The table lists 6 crystals of space group Immm together with their effective hole mass, band gap and density. All values were calculated with PBEsol in ABINIT.

```
crystal    hole mass (mₑ)  band gap (eV)  density (g/cm³)
HfSn3O8             1.603            1.6             7.45
Hf3SnO8             1.885            2.7             8.77
Si2GeSnO8           1.334            2.5             5.60
Sc3Al2N5            0.416            0.5             4.28
HfSiGe2O8           1.573            2.4             6.77
HfSiSn2O8           1.651            2.0             7.09
```

- Compare the columns for effective hole mass and density. Where the effective hole mass is larger, the density is mostly higher too.
- The tendency does not hold everywhere. Take HfSiSn2O8 and HfSn3O8. The effective hole mass of HfSiSn2O8 is 1.651 mₑ and that of HfSn3O8 is 1.603 mₑ, so HfSiSn2O8 has the larger effective hole mass. Even so, the density of HfSiSn2O8 is lower than that of HfSn3O8, 7.09 g/cm³ compared with 7.45 g/cm³.
- The highest density in this set belongs to Hf3SnO8, and the lowest density belongs to Sc3Al2N5. Their values are 8.77 g/cm³ and 4.28 g/cm³.